**Calculated Young's modulus, mean nearest-neighbour distance and bulk modulus of crystals that contain mercury**

This table reports calculated Young's modulus, mean nearest-neighbour distance and bulk modulus for 15 crystals that contain mercury. The calculations were made with Stillinger-Weber in LAMMPS.

\begin{tabular}{lrrrr}
\hline
crystal & structure & Young's modulus (GPa) & mean nearest-neighbour distance (Å) & bulk modulus (GPa) \\
\hline
CdHg2Te3 & P3m1 & 43 & 2.7985 & 42.4 \\
CdHg4Te4Se & I-4 & 43 & 2.7235 & 44.0 \\
ZnHg4Te4Se & R3m & 43 & 2.6985 & 46.4 \\
Hg6Te2Se3S & P3m1 & 45 & 2.6373 & 49.0 \\
Cd2Hg3Te4Se & C2 & 47 & 2.7174 & 44.3 \\
Cd2Hg2Te3Se & Pm & 48 & 2.7180 & 44.6 \\
CdHg3Te2Se2 & Pm & 48 & 2.6745 & 46.6 \\
CdHg2Te2S & P3m1 & 49 & 2.6597 & 48.6 \\
Hg4SeS3 & Cm & 61 & 2.5471 & 63.8 \\
Zn2CdHgSe4 & P3m1 & 69 & 2.5067 & 59.8 \\
Cd4HgSe5 & P6\_3mc & 72 & 2.6207 & 53.1 \\
Cd3HgTeS3 & Cm & 77 & 2.5632 & 56.7 \\
Cd4Hg4SeS7 & Pm & 80 & 2.5348 & 62.8 \\
CdHgS2 & Cm & 83 & 2.5298 & 64.7 \\
ZnCd9Hg2S12 & Cm & 94 & 2.4886 & 63.4 \\
\hline
\end{tabular}

Of the crystals in the table, CdHgS2 has the highest bulk modulus (64.7 GPa) and CdHg2Te3 the lowest (42.4 GPa). As a tendency, the bulk modulus and the mean nearest-neighbour distance run in opposite directions: the crystals whose bulk modulus is higher mostly have a mean nearest-neighbour distance that is smaller. Compared with Zn2CdHgSe4, Hg4SeS3 has a higher bulk modulus, 63.8 GPa against 59.8 GPa. Its mean nearest-neighbour distance, however, is larger: 2.5471 Å for Hg4SeS3 and 2.5067 Å for Zn2CdHgSe4. Another case I found runs against the trend as well. For CdHgS2 the bulk modulus is 64.7 GPa and for ZnCd9Hg2S12 it is 63.4 GPa, so CdHgS2 has the higher bulk modulus. Even so, the mean nearest-neighbour distance of CdHgS2, 2.5298 Å, is larger than that of ZnCd9Hg2S12, 2.4886 Å. Crystals that contain tellurium, of which there are 9, average 47.0 GPa in bulk modulus, while the others average 61.3 GPa.